### Computed substitution energy, change in volume per atom and distance to the site's neighbours for point defects in crystals that contain strontium

Below are the calculated substitution energy, change in volume per atom and distance to the site's neighbours of 7 point defects in crystals that contain strontium. All values come from r2SCAN calculations in VASP.

| crystal | crystal structure | defect | substitution energy (eV) | change in volume (%) | mean distance to neighbours (Å) |
|---|---|---|---|---|---|
| SrSiO3 | cubic perovskite | Sn-doped, cell of 40 atoms | 3.02 | 4.46 | 2.003 |
| SrPd3O4 | Pm-3n | P-doped, cell of 32 atoms | 3.01 | 3.43 | 2.159 |
| Sr2TiTaO6 | P4/mmm | Sn-doped, cell of 40 atoms | 5.70 | 1.43 | 2.032 |
| SrHfSb2Te2 | P4mm | In-doped, cell of 24 atoms | 0.18 | 0.84 | 3.064 |
| SrPd2As2 | I4/mmm | La-doped, cell of 25 atoms | -0.75 | -0.32 | 3.354 |
| SrCd2AsP | P4mm | Au-doped, cell of 30 atoms | 0.55 | -0.73 | 3.078 |
| SrCaOsH6 | F-43m | Co-doped, cell of 36 atoms | 1.32 | -1.97 | 1.603 |

Of the crystals listed, Sn-doped Sr2TiTaO6 has the highest substitution energy (5.70 eV) and La-doped SrPd2As2 the lowest (-0.75 eV). Crystals with a larger distance to the site's neighbours mostly have a lower substitution energy. The tendency fails for Sn-doped Sr2TiTaO6 and Co-doped SrCaOsH6. Although Sn-doped Sr2TiTaO6 has the larger distance to the site's neighbours, 2.032 Å against 1.603 Å, its substitution energy of 5.70 eV is higher than the 1.32 eV of Co-doped SrCaOsH6. The distance to the site's neighbours hardly distinguishes Sn-doped SrSiO3 from Sn-doped Sr2TiTaO6, at 2.003 Å and 2.032 Å. The substitution energy, at 3.02 eV and 5.70 eV, does. The defects carry no charge, and the pure elements serve as the reservoir for exchanged atoms in the energies.